For 15 films that contain zinc, the ionisation energy and minimum direct gap were calculated with PBEsol, using SIESTA, and the results are collected in the following table. The geometries entering these calculations come from an earlier relaxation with r2SCAN.

| crystal | crystal structure | film | ionisation energy (eV) | minimum direct gap (eV) |
|---|---|---|---|---|
| Mg4ZnO5(100) | C2/m | 4.3 Å | 4.10 | 0.6 |
| ZnSe(11-20) | wurtzite | 8.1 Å | 6.01 | 2.4 |
| MgZn4SeS4(11-20) | R3m | 5.8 Å | 5.81 | 2.8 |
| ZnS(11-20) | wurtzite | 5.8 Å | 6.31 | 3.2 |
| Zn5TeSeS3(010) | Imm2 | 5.9 Å | 5.19 | 1.7 |
| Zn2CdHg2Te5(010) | Imm2 | 4.5 Å | 5.12 | 1.9 |
| Na2HfZnO4(010) | C2/m | 4.7 Å | 3.72 | 1.2 |
| BaZnF4(010) | Cmc2_1 | 21.8 Å | 7.15 | 4.9 |
| Zn4HgTe5(11-20) | R3m | 4.4 Å | 5.42 | 2.3 |
| ZnPbO2(010) | P2_1/m | 5.5 Å | 4.84 | 2.6 |
| MgZnO2(11-20) | R3m | 6.5 Å | 5.45 | 2.3 |
| ZnSb(001) | Pbca | 4.0 Å | 4.38 | 1.4 |
| LuZnCuAs2(11-20) | P3m1 | 8.1 Å | 4.00 | 0.8 |
| Mg5ZnO6(100) | C2/m | 12.7 Å | 4.94 | 3.7 |
| ZnHg2Te3(010) | Imm2 | 20.0 Å | 4.93 | 0.6 |

As the ionisation energy increases, the minimum direct gap mostly increases too. An exception is ZnSe(11-20). Its ionisation energy of 6.01 eV exceeds the 4.94 eV of Mg5ZnO6(100), but its minimum direct gap, 2.4 eV, is smaller than that of Mg5ZnO6(100), 3.7 eV. The ionisation energy ranges from 3.72 eV for Na2HfZnO4(010) to 7.15 eV for BaZnF4(010).